Results for crystals that contain nitrogen: density, volume per atom and shear modulus

For this sheet I ran GFN1-xTB calculations in tblite on 9 crystals that contain nitrogen. The table gives the resulting density, volume per atom and shear modulus. I obtained the mean atomic mass from the formula of each crystal, not from the calculations.

| crystal | mean atomic mass (u) | density (g/cm³) | volume per atom (Å³) | shear modulus (GPa) |
|---|---|---|---|---|
| HfTi4N5 (R-3m) | 44 | 7.80 | 9.4 | 109.0 |
| B4As2PN (P-42m) | 30 | 4.51 | 10.9 | 151.8 |
| In6P5N (C222) | 71 | 4.76 | 24.9 | 25.4 |
| Al6P5N (C222) | 28 | 2.30 | 19.9 | 36.4 |
| ScGa5N6 (Cm) | 40 | 5.35 | 12.3 | 40.3 |
| ZrTi5C2N2 (C2) | 38 | 5.49 | 11.6 | 78.8 |
| Al4As2PN (I-4) | 38 | 3.37 | 18.6 | 35.1 |
| Ga2In2AsN3 (Pm) | 61 | 5.95 | 17.0 | 28.1 |
| ScAlGa2In4N8 (C2) | 49 | 5.99 | 13.6 | 33.9 |

The shear modulus ranges from 25.4 GPa for In6P5N up to 151.8 GPa for B4As2PN. In most cases, the crystal with the higher shear modulus has the smaller volume per atom. I note an exception in Al6P5N and Ga2In2AsN3: Al6P5N has the higher shear modulus (36.4 GPa, against 28.1 GPa for Ga2In2AsN3), while its volume per atom of 19.9 Å³ is larger than the 17.0 Å³ of Ga2In2AsN3.